Minimum direct gaps of crystals of two elements: calculated values

For 12 crystals of two elements, the minimum direct gaps were calculated with GPAW at the PBE+D3 level. The results are given in the table. The crystal structures had been relaxed beforehand with PBE+D3(BJ). The mean atomic mass is not a result of the calculations but follows directly from the chemical formula.

```
crystal  structure  minimum direct gap (eV)  mean atomic mass (u)
Bi2Te3        R-3m                      0.3                160.15
AuBr      P4_2/ncm                      1.5                138.44
In2Te5      Cmc2_1                      0.8                123.95
PbO           Pbcm                      2.1                111.60
InSe          C2/m                      1.0                 96.90
Sb2Se3        Pnma                      0.8                 96.09
SbBr3          R-3                      2.3                 90.37
GaSe        P6_3mc                      0.8                 74.35
CdCl2    CdI2 type                      3.6                 61.10
GaS       P6_3/mmc                      1.6                 50.89
BeCl2         Ibam                      6.8                 26.64
HC           P-3m1                      3.9                  6.51
```

The extremes of the minimum direct gap are given by BeCl2 with 6.8 eV at the upper end and by Bi2Te3 with 0.3 eV at the lower end. A higher mean atomic mass is, in most cases, accompanied by a smaller minimum direct gap. PbO goes against this: its mean atomic mass is higher than that of GaSe (111.60 u against 74.35 u), yet its minimum direct gap is larger (2.1 eV against 0.8 eV). A mean minimum direct gap of 0.9 eV is obtained for the 3 crystals that contain selenium, compared with 2.5 eV for the rest.